## Indium-doped crystals: change in volume per atom and distance to the site's neighbours

So what we're looking at is change in volume per atom and distance to the site's neighbours for 20 indium-doped crystals, all calculated with CHGNet 0.3.0 in the chgnet package.

| crystal | crystal structure | defect | change in volume (%) | mean distance to neighbours (Å) |
|---|---|---|---|---|
| Sc4AlN5 | R-3m | In-doped, cell of 40 atoms | 2.3 | 2.246 |
| Ga2CdTe4 | I-4 | In-doped, cell of 35 atoms | -0.1 | 2.867 |
| Li2MgCdAg4 | R-3m | In-doped, cell of 32 atoms | 0.3 | 2.891 |
| Si3Ge2 | Cm | In-doped, cell of 30 atoms | 2.0 | 2.604 |
| CdSnO3 | R32 | In-doped, cell of 30 atoms | 0.4 | 2.227 |
| CdHg2S3 | P3m1 | In-doped, cell of 24 atoms | -0.2 | 2.527 |
| Cd3Hg2Te3Se2 | R3m | In-doped, cell of 30 atoms | 0.2 | 2.870 |
| V2Mn2O7 | C2/m | In-doped, cell of 33 atoms | 1.4 | 2.199 |
| BaTiO3 | Amm2 | In-doped, cell of 40 atoms | 1.4 | 2.186 |
| Mg3ZnO4 | Pmm2 | In-doped, +0.75% biaxial strain in the (010) plane, cell of 32 atoms | 0.9 | 2.122 |
| MnCd3S4 | I-42m | In-doped, cell of 32 atoms | 0.2 | 2.548 |
| HfCdO3 | R3c | In-doped, cell of 30 atoms | 1.3 | 2.202 |
| LiOsO3 | R-3c | In-doped, cell of 40 atoms | 2.6 | 2.086 |
| FeBO3 | R-3c | In-doped, cell of 40 atoms | 2.1 | 2.182 |
| Ga2SbAs | P-4m2 | In-doped, cell of 32 atoms | 1.3 | 2.733 |
| CoF2 | P4_2/mnm | In-doped, −1.6% biaxial strain in the (001) plane, cell of 24 atoms | 2.8 | 2.121 |
| Ba2HfTiO6 | Fm-3m | In-doped, cell of 40 atoms | 2.4 | 2.142 |
| LiGe2N3 | Cmc2_1 | In-doped, cell of 36 atoms | 2.5 | 2.131 |
| CdSe | wurtzite | In-doped, cell of 36 atoms | 0.1 | 2.663 |
| Si3N4 | I-43d | In-doped, cell of 28 atoms | 5.1 | 2.092 |

If you sort by distance to the site's neighbours, the change in volume per atom mostly goes down, so a larger distance to the site's neighbours tends to come with a smaller change in volume per atom. If you compare In-doped Sc4AlN5 with In-doped Mg3ZnO4, it goes against the trend. In-doped Sc4AlN5 has the larger distance to the site's neighbours (2.246 Å against 2.122 Å), and still its change in volume per atom (2.3 %) is larger than that of In-doped Mg3ZnO4 (0.9 %).

Another case of the same kind is In-doped Li2MgCdAg4 next to In-doped CdHg2S3. Here In-doped Li2MgCdAg4 sits at 2.891 Å in distance to the site's neighbours and In-doped CdHg2S3 at 2.527 Å, so In-doped Li2MgCdAg4 is the one whose distance to the site's neighbours is larger. Even so, In-doped Li2MgCdAg4 has a change in volume per atom of 0.3 %, which is larger than the -0.2 % of In-doped CdHg2S3. For change in volume per atom, the two ends are In-doped Si3N4 at 5.1 % and In-doped CdHg2S3 at -0.2 %. Take the 3 crystals that contain nitrogen. Their mean change in volume per atom is 3.3 %. For the remaining crystals it's 1.1 %.